### Calculated density of states near the Fermi level and surface energy of films with (10-11) faces

The table lists 8 films with (10-11) faces with their density of states near the Fermi level and surface energy, all calculated with PBEsol in GPAW 26.7.0.

| crystal | crystal structure | film | DOS within 0.2 eV of the Fermi level (states/eV per atom) | surface energy (J/m²) |
|---|---|---|---|---|
| Y(10-11) | hcp | 5.4 Å | 2.3 | 1.047 |
| LaCu2(10-11) | P6/mmm | 13.2 Å | 0.8 | 1.058 |
| Ba2N(10-11) | R-3m | 16.8 Å | 0.6 | 0.306 |
| Ta2NbC3(10-11) | P-62m | 10.0 Å | 0.4 | 2.429 |
| TaN(10-11) | P-62m | 4.9 Å | 0.3 | 2.624 |
| Al(10-11) | R-3m | 17.5 Å | 0.3 | 0.749 |
| Bi(10-11) | R-3m | 7.4 Å | 0.2 | 0.315 |
| AlB2(10-11) | P6/mmm | 10.2 Å | 0.1 | 1.766 |

Sorted by density of states near the Fermi level, the crystals show no clear pattern in their surface energies. The density of states near the Fermi level ranges from 0.1 states/eV per atom for AlB2(10-11) up to 2.3 states/eV per atom for Y(10-11).